Overview of density and volume per atom in crystals of two elements

The density and volume per atom shown here for 8 crystals of two elements come from PET-MAD-S 1.6 calculations run in UPET 0.3.1. Mean atomic masses in the table follow from the formulas and are not results of the calculations.

| crystal | structure | mean atomic mass (u) | density (g/cm³) | volume per atom (Å³) |
|---|---|---|---|---|
| MnCu | R-3m | 59 | 8.9 | 11.1 |
| Al7Ga | R-3m | 32 | 3.3 | 16.0 |
| InAg3 | P-6m2 | 110 | 9.6 | 18.9 |
| NbAl | I4_1/amd | 60 | 6.0 | 16.7 |
| LiSb | P4/mmm | 64 | 4.9 | 21.6 |
| Ag3As | Pmm2 | 100 | 9.3 | 17.7 |
| InPd | P3m1 | 111 | 9.5 | 19.3 |
| BeAu | P2_13 | 103 | 13.2 | 13.0 |

As a rule, a higher mean atomic mass goes with a higher density in this table, though not in every case. Not every pair follows this. For LiSb, the mean atomic mass is higher than for MnCu (64 u against 59 u), but the density is lower (4.9 g/cm³ against 8.9 g/cm³). Although the atoms of LiSb are heavier, it is the less dense of the two because they take up more room, with a volume per atom of 21.6 Å³ against 11.1 Å³ for MnCu. Since density is the mean atomic mass divided by the volume per atom, this accounts for the difference. The highest density in the table belongs to BeAu (13.2 g/cm³), the lowest to Al7Ga (3.3 g/cm³).